# Crystals of space group P-6m2: bulk modulus, elastic constant C11 and lattice parameter a

Below are rev-vdW-DF2 values of bulk modulus, elastic constant C11 and lattice parameter a for 10 crystals of space group P-6m2, obtained with CP2K.

```
crystal	bulk modulus (GPa)	C11 (GPa)	a (Å)
ReSeS	42.0	74.4	3.227
WMoTe4	38.9	125.8	3.585
TaMoSe4	47.5	163.1	3.393
HfMoS4	56.1	180.0	3.339
TaMoSe2S2	54.2	188.1	3.316
ScNbN2Cl2	57.4	188.5	3.392
TaWSe2S2	53.4	193.9	3.316
TaNbS4	59.0	198.9	3.321
TiSiC2	161.8	351.5	3.316
GeSiC2	82.5	431.0	3.170
```

Among these crystals, TiSiC2 shows the highest bulk modulus and WMoTe4 the lowest, with 161.8 GPa and 38.9 GPa. Where the bulk modulus is higher, the elastic constant C11 is usually higher too. An exception is HfMoS4: its bulk modulus is higher than that of TaWSe2S2 (56.1 GPa against 53.4 GPa), yet its elastic constant C11 is lower (180.0 GPa against 193.9 GPa).